### Crystals of space group C222_1 that contain selenium: lattice parameter a and density

Calculations with PBEsol in VASP supply the lattice parameter a and density of 7 crystals of space group C222_1 that contain selenium, which the following table sets side by side. The formula alone fixes the mean atomic mass, so this column is not a computed result.

<table>
<tr><th>crystal</th><th>a (Å)</th><th>mean atomic mass (u)</th><th>density (g/cm³)</th></tr>
<tr><td>Hg3Te2Se</td><td>6.3929</td><td>156.0</td><td>7.94</td></tr>
<tr><td>SnSe2</td><td>6.0254</td><td>92.2</td><td>4.47</td></tr>
<tr><td>ZnCdHgSe3</td><td>5.9225</td><td>102.5</td><td>6.45</td></tr>
<tr><td>GeSe2</td><td>5.6585</td><td>76.9</td><td>4.30</td></tr>
<tr><td>SiSe2</td><td>5.6230</td><td>62.0</td><td>3.68</td></tr>
<tr><td>Ga2AgAsSeS</td><td>5.5550</td><td>72.2</td><td>5.29</td></tr>
<tr><td>Se2C</td><td>5.0472</td><td>56.7</td><td>4.65</td></tr>
</table>

No crystal here has a lattice parameter a above that of Hg3Te2Se, 6.3929 Å, and none falls below that of Se2C, 5.0472 Å. Where the mean atomic mass is higher, the lattice parameter a tends to be larger too. With a mean atomic mass of 102.5 u, ZnCdHgSe3 outranks SnSe2 at 92.2 u. Its lattice parameter a, however, comes out smaller: 5.9225 Å for ZnCdHgSe3 against 6.0254 Å for SnSe2.